The table lists the densities of states near the Fermi level of 16 crystals that contain niobium, as calculated with revPBE in FLEUR MaX-R8.1. Relaxation of the crystal structures had been carried out with PBE before these calculations. No calculation is involved in the mean atomic mass, which is given by the formula of each crystal.

| crystal | structure | mean atomic mass (u) | DOS within 0.2 eV of the Fermi level (states/eV per atom) |
|---|---|---|---|
| HfTi3NbN5 | R3m | 48.50 | 0.410 |
| Zr3Nb2C5 | I4/mmm | 51.95 | 0.300 |
| Zr2Nb2MoC5 | R-3m | 52.43 | 0.335 |
| NbC | P6_3/mmc | 52.46 | 0.464 |
| NbN | NiAs type | 53.46 | 0.202 |
| NbSi | Cmmm | 60.50 | 0.523 |
| Zr2Nb2WC5 | R-3m | 61.22 | 0.318 |
| NbP | WC type | 61.94 | 0.270 |
| Nb3V3Mn2 | R3m | 67.68 | 1.087 |
| Nb3V3Fe2 | R3m | 67.90 | 0.807 |
| Nb3V3Ru2 | R3m | 79.21 | 0.664 |
| Nb6SiAs | Pm-3 | 82.56 | 0.975 |
| ScNbTe2 | P-3m1 | 98.27 | 0.488 |
| TaNb2 | Fmmm | 122.25 | 1.460 |
| Nb3W2Mo | P3m1 | 123.72 | 0.649 |
| NbBiTe2 | P-3m1 | 139.27 | 0.939 |

A general tendency is observed for the mean atomic mass and the density of states near the Fermi level to rise together. An exception is formed by Nb3W2Mo and Nb3V3Mn2: Nb3W2Mo has the higher mean atomic mass (123.72 u against 67.68 u), yet its density of states near the Fermi level is lower (0.649 states/eV per atom against 1.087 states/eV per atom). Averaged over the 3 crystals that contain zirconium, the density of states near the Fermi level is 0.318 states/eV per atom, compared with 0.688 states/eV per atom for the rest of the table.

The ability to make all of these crystals is not demonstrated by such calculations, and some of them are known only on paper.